Calculated Fermi velocity and density of states near the Fermi level of crystals that contain copper

The Fermi velocity and density of states near the Fermi level below were calculated for 17 crystals that contain copper with r2SCAN, using VASP 6.6.1. The geometries come from an earlier relaxation with PBEsol. Mean atomic masses are fixed by the formulas and need no calculation.

```json
[
  {"crystal": "ZnCuO2 (P3m1)", "mean Fermi velocity (×10⁵ m/s)": 2.246, "mean atomic mass (u)": 40.23, "DOS within 0.2 eV of the Fermi level (states/eV per atom)": 0.637},
  {"crystal": "NiCuRu (P3m1)", "mean Fermi velocity (×10⁵ m/s)": 3.287, "mean atomic mass (u)": 74.44, "DOS within 0.2 eV of the Fermi level (states/eV per atom)": 1.063},
  {"crystal": "Ta3Cu (Cu3Au type)", "mean Fermi velocity (×10⁵ m/s)": 3.856, "mean atomic mass (u)": 151.60, "DOS within 0.2 eV of the Fermi level (states/eV per atom)": 1.092},
  {"crystal": "TiTaCu2 (Pmmm)", "mean Fermi velocity (×10⁵ m/s)": 4.103, "mean atomic mass (u)": 88.98, "DOS within 0.2 eV of the Fermi level (states/eV per atom)": 0.912},
  {"crystal": "NiCu2Pt (C2/m)", "mean Fermi velocity (×10⁵ m/s)": 4.793, "mean atomic mass (u)": 95.22, "DOS within 0.2 eV of the Fermi level (states/eV per atom)": 0.546},
  {"crystal": "CdCuO2 (P-4m2)", "mean Fermi velocity (×10⁵ m/s)": 4.898, "mean atomic mass (u)": 51.99, "DOS within 0.2 eV of the Fermi level (states/eV per atom)": 0.237},
  {"crystal": "CoCuSn2 (P-3m1)", "mean Fermi velocity (×10⁵ m/s)": 5.956, "mean atomic mass (u)": 89.97, "DOS within 0.2 eV of the Fermi level (states/eV per atom)": 0.578},
  {"crystal": "GaCuSe2 (P4/mmm)", "mean Fermi velocity (×10⁵ m/s)": 7.556, "mean atomic mass (u)": 72.80, "DOS within 0.2 eV of the Fermi level (states/eV per atom)": 0.384},
  {"crystal": "AlCuAgPt (Pmmm)", "mean Fermi velocity (×10⁵ m/s)": 7.565, "mean atomic mass (u)": 98.37, "DOS within 0.2 eV of the Fermi level (states/eV per atom)": 0.351},
  {"crystal": "ZnNiCuAu (F-43m)", "mean Fermi velocity (×10⁵ m/s)": 7.860, "mean atomic mass (u)": 96.15, "DOS within 0.2 eV of the Fermi level (states/eV per atom)": 0.423},
  {"crystal": "InCuAgPt (Pmmm)", "mean Fermi velocity (×10⁵ m/s)": 8.154, "mean atomic mass (u)": 120.33, "DOS within 0.2 eV of the Fermi level (states/eV per atom)": 0.356},
  {"crystal": "Cu2Pt (CdI2 type)", "mean Fermi velocity (×10⁵ m/s)": 8.923, "mean atomic mass (u)": 107.39, "DOS within 0.2 eV of the Fermi level (states/eV per atom)": 0.326},
  {"crystal": "CuAgAuSn (P3m1)", "mean Fermi velocity (×10⁵ m/s)": 9.681, "mean atomic mass (u)": 121.77, "DOS within 0.2 eV of the Fermi level (states/eV per atom)": 0.364},
  {"crystal": "AlCu3 (P4/mmm)", "mean Fermi velocity (×10⁵ m/s)": 11.206, "mean atomic mass (u)": 54.41, "DOS within 0.2 eV of the Fermi level (states/eV per atom)": 0.283},
  {"crystal": "LiAlCu2 (Heusler)", "mean Fermi velocity (×10⁵ m/s)": 11.560, "mean atomic mass (u)": 40.25, "DOS within 0.2 eV of the Fermi level (states/eV per atom)": 0.263},
  {"crystal": "CuAu (Amm2)", "mean Fermi velocity (×10⁵ m/s)": 12.359, "mean atomic mass (u)": 130.26, "DOS within 0.2 eV of the Fermi level (states/eV per atom)": 0.239},
  {"crystal": "GaCu2Ag (F-43m)", "mean Fermi velocity (×10⁵ m/s)": 12.732, "mean atomic mass (u)": 76.17, "DOS within 0.2 eV of the Fermi level (states/eV per atom)": 0.255}
]
```

The highest density of states near the Fermi level belongs to Ta3Cu (1.092 states/eV per atom), the lowest to CdCuO2 (0.237 states/eV per atom). As density of states near the Fermi level rises, Fermi velocity mostly falls. CuAgAuSn and CdCuO2 break the pattern. The density of states near the Fermi level of CuAgAuSn is higher (0.364 states/eV per atom against 0.237 states/eV per atom), but its Fermi velocity is higher (9.681 ×10⁵ m/s against 4.898 ×10⁵ m/s). CdCuO2 and CuAu have nearly the same density of states near the Fermi level (0.237 states/eV per atom and 0.239 states/eV per atom) but clearly different Fermi velocities (4.898 ×10⁵ m/s and 12.359 ×10⁵ m/s).